Results for crystals of space group I4/mmm that contain gallium, lattice parameter c and basal-plane product of resistivity and mean free path

For 6 crystals of space group I4/mmm that contain gallium, I calculated lattice parameter c and basal-plane product of resistivity and mean free path with r2SCAN in the unnamed plane-wave code, and the table collects them.

| crystal | c (Å) | basal-plane product of resistivity and mean free path (×10⁻¹⁶ Ω m²) |
|---|---|---|
| V2Ga | 8.43 | 7.46 |
| TiGa2 | 10.72 | 8.55 |
| TiGa3 | 8.73 | 14.00 |
| Sc2GaC2 | 12.28 | 14.36 |
| ZrGa3 | 9.12 | 14.97 |
| TaGa3 | 8.67 | 47.41 |

Comparing basal-plane product of resistivity and mean free path with lattice parameter c across the table, I don't see a clear pattern. For V2Ga the basal-plane product of resistivity and mean free path is 7.46 ×10⁻¹⁶ Ω m², the smallest in the set, whereas TaGa3 reaches 47.41 ×10⁻¹⁶ Ω m², the largest.